## Results for crystals of space group P4/nmm that contain molybdenum: formation energy, density and lattice parameter a

For 6 crystals of space group P4/nmm that contain molybdenum, the formation energy, density and lattice parameter a were calculated with PBE using Quantum ESPRESSO 7.5, and the results are collected in the table below. The mean atomic mass in the table is not a calculated result but follows directly from the chemical formula.

| crystal | mean atomic mass (u) | formation energy (eV/atom) | density (g/cm³) | a (Å) |
|---|---|---|---|---|
| AlMoN | 46 | -0.1405 | 6.1 | 2.8308 |
| NbMo | 94 | -0.0920 | 9.3 | 3.2203 |
| PdMoGe | 92 | -0.0999 | 9.4 | 3.7926 |
| NiMo | 77 | 0.0758 | 9.6 | 3.1397 |
| AgMo | 102 | 0.4181 | 9.9 | 3.2611 |
| HfMoN2 | 76 | -0.9299 | 11.5 | 3.1040 |

The lattice parameter a and the mean atomic mass broadly move together: crystals with a larger lattice parameter a mostly show a higher mean atomic mass. Compare PdMoGe with NbMo: the former has the larger lattice parameter a, at 3.7926 Å against 3.2203 Å, but its mean atomic mass of 92 u is lower than the 94 u of NbMo. At 3.7926 Å, the lattice parameter a of PdMoGe is the largest in the set. At the other end, AlMoN has a lattice parameter a of 2.8308 Å. The densities here are likely to be slightly too low, since PBE usually gives volumes a little larger than measured.